Table of band gap, refractive index at 589 nm and formation energy for crystals of space group Pm

The table lists the band gap, refractive index at 589 nm and formation energy of 8 crystals of space group Pm, calculated with PBEsol in VASP 6.6.1.

```
crystal       band gap (eV)  refractive index at 589 nm  formation energy (eV/atom)
ZnGa2In2CuO8          0.000                        2.23                     -1.5627
ZnGa2In2CdO8          0.859                        2.27                     -1.6583
Mg3ZnSe2S2            2.204                        2.52                     -1.1538
AlGa4In3N8            0.756                        2.64                     -0.4487
Ge4Te3Se              0.258                        3.94                     -0.1221
AlGa4In3As8           0.000                        4.30                     -0.2522
Si3Sn3P8              0.000                        4.34                      0.1313
AlGa4In3Sb8           0.000                        4.82                     -0.0735
```

The refractive index at 589 nm ranges from 2.23 for ZnGa2In2CuO8 to 4.82 for AlGa4In3Sb8. As a rule, where the refractive index at 589 nm is higher, the formation energy is higher too.

Against this tendency, ZnGa2In2CdO8 has a higher refractive index at 589 nm than ZnGa2In2CuO8 (2.27 against 2.23) and yet a lower formation energy (-1.6583 eV/atom against -1.5627 eV/atom). Averaged over the 3 crystals that contain zinc, the refractive index at 589 nm is 2.34, against 4.01 for the others.

Measured band gaps are usually larger than those from PBEsol.